Crystals that contain bismuth: band gaps from calculation

The band gaps shown for these 6 crystals that contain bismuth are calculated values, obtained with SCAN in VASP. Before these calculations, the crystal structures were relaxed with r2SCAN+D3(BJ). Unlike the other columns, the mean atomic mass comes straight from the formula rather than from the calculations.

| crystal | structure | band gap (eV) | mean atomic mass (u) |
|---|---|---|---|
| Bi3SbTe6 | Pm | 0.4 | 151.4 |
| Bi2Sb2Te5S | Cm | 0.2 | 133.2 |
| BiSb3Te2Se4 | Pm | 0.5 | 114.5 |
| Hg3Bi2S2Cl8 | C2/m | 3.2 | 91.2 |
| BiS2 | C2/m | 1.2 | 91.0 |
| Hg3BiSbS2Cl8 | Cm | 3.0 | 85.3 |

In most rows, mean atomic mass and band gap pull in opposite directions: a higher mean atomic mass usually comes with a smaller band gap. One pair that goes against it is Bi3SbTe6 and Bi2Sb2Te5S. Although Bi3SbTe6 has the higher mean atomic mass, 151.4 u compared with 133.2 u, its band gap of 0.4 eV is larger than the 0.2 eV of Bi2Sb2Te5S. Among the 3 crystals that contain tellurium, the mean band gap is 0.4 eV, compared with 2.5 eV among the others.